A survey of maximum atomic spin moment, outward shift of the neighbours and maximum shift of a host atom in point defects in crystals that contain chromium

For 8 point defects in crystals that contain chromium, we collect here the maximum atomic spin moment, outward shift of the neighbours and maximum shift of a host atom as calculated with PBE using VASP.

| crystal | crystal structure | defect | max. spin moment of an atom (μB) | mean outward shift of neighbours (Å) | max. shift of a host atom (Å) |
|---|---|---|---|---|---|
| CrFeO3 | R-3 | Cr-on-Fe antisite, cell of 40 atoms | 3.77 | -0.045 | 0.07 |
| Cr2FeO4 | spinel | Fe-on-Cr antisite, cell of 28 atoms | 3.46 | 0.069 | 0.08 |
| ScCrO3 | R3c | Sc-on-Cr antisite, cell of 40 atoms | 2.78 | 0.066 | 0.08 |
| CrPdO2 | R-3m | Pd vacancy, cell of 27 atoms | 2.74 | 0.088 | 0.09 |
| CrAl3O6 | R3 | Al vacancy (site 1 of 3), cell of 39 atoms | 2.24 | 0.172 | 0.23 |
| TaCrO4 | Cmmm | Cr vacancy, −3% biaxial strain in the (001) plane, cell of 23 atoms | 2.54 | 0.194 | 0.33 |
| Cs2CrAgCl6 | P-3m1 | Cl vacancy, cell of 29 atoms | 3.58 | 0.045 | 0.38 |
| CrBiO3 | R32 | Bi vacancy, cell of 29 atoms | 2.85 | 0.097 | 1.31 |

There is a general trend for the outward shift of the neighbours to be smaller where the maximum atomic spin moment is larger. Still, there are departures from the trend, such as the Fe-on-Cr antisite in Cr2FeO4 and the Sc-on-Cr antisite in ScCrO3. Here the Fe-on-Cr antisite in Cr2FeO4 has the larger maximum atomic spin moment, at 3.46 μB against 2.78 μB, while its outward shift of the neighbours is larger, at 0.069 Å against 0.066 Å.